This table collects calculated minimum direct gap and electron affinity for 10 films that contain aluminium. The calculations were carried out in GPAW with HSE06@PBE. The crystal structures had already been relaxed with r2SCAN before these calculations were done.

```
crystal	crystal structure	film	minimum direct gap (eV)	electron affinity (eV)
AlGa5N6(10-10)	P31m	14.3 Å	3.3	3.40
AlInAsP(100)	Pmn2_1	4.1 Å	2.6	3.44
GaAlAs2(100)	Pmn2_1	8.1 Å	1.8	3.81
Al2InSb3(010)	Imm2	13.5 Å	1.7	3.81
Al2GaAs3(010)	Imm2	12.2 Å	2.3	3.86
Al2AsP(11-20)	R3m	7.9 Å	2.3	3.95
AlInP2(100)	P-4m2	18.0 Å	2.2	3.97
AlGa3As3P(010)	Cm	9.9 Å	1.8	4.06
InAlN2(11-20)	R3m	5.0 Å	1.6	4.22
AlGa2As3(100)	Imm2	6.0 Å	1.4	4.61
```

AlGa5N6(10-10) comes out with the largest minimum direct gap in the table, 3.3 eV, whilst AlGa2As3(100) has the smallest minimum direct gap, 1.4 eV. Crystals whose electron affinity is larger mostly turn out to have a smaller minimum direct gap. One exception concerns AlInP2(100) and Al2InSb3(010). The electron affinity is larger for AlInP2(100) (3.97 eV) than for Al2InSb3(010) (3.81 eV), while the minimum direct gap of AlInP2(100), at 2.2 eV, is larger than that of Al2InSb3(010), at 1.7 eV. Likewise, Al2AsP(11-20) has a larger electron affinity than GaAlAs2(100) (3.95 eV and 3.81 eV respectively), but the minimum direct gap of Al2AsP(11-20) is larger, with 2.3 eV against 1.8 eV.